Each row is one of 8 point defects in crystals that contain arsenic. The columns give the density of states near the Fermi level and substitution energy. These are calculated values, obtained with PBEsol in CP2K.

| crystal | crystal structure | defect | DOS within 0.4 eV of the Fermi level (states/eV per atom) | substitution energy (eV) |
|---|---|---|---|---|
| InAs | rock salt | Hg-doped, cell of 32 atoms | 0.53 | 0.5 |
| ZrAs | P6_3/mmc | Si-doped, cell of 32 atoms | 0.32 | 0.6 |
| Mg2AsH | P4/mmm | C-doped, cell of 32 atoms | 0.13 | 4.7 |
| V3As2Se3 | P-62m | Te-doped, cell of 24 atoms | 0.69 | 0.0 |
| TiAs | NiAs type | Co-doped, −0.8% biaxial strain in the (0001) plane, cell of 36 atoms | 0.75 | 2.1 |
| BaMn2As2 | I4/mmm | Y-doped, cell of 25 atoms | 0.60 | 1.3 |
| Hg2AsI | R3m | Ge-doped, cell of 28 atoms | 0.11 | 0.2 |
| In2AsN | R3m | C-doped, −2% biaxial strain in the (0001) plane, cell of 28 atoms | 0.19 | 1.6 |

The density of states near the Fermi level is highest for Co-doped TiAs and lowest for Ge-doped Hg2AsI. The values are 0.75 states/eV per atom and 0.11 states/eV per atom. Knowing the substitution energy of a crystal here does not help predict its density of states near the Fermi level. The defects are neutral. Their energies are for atoms exchanged with the pure elements.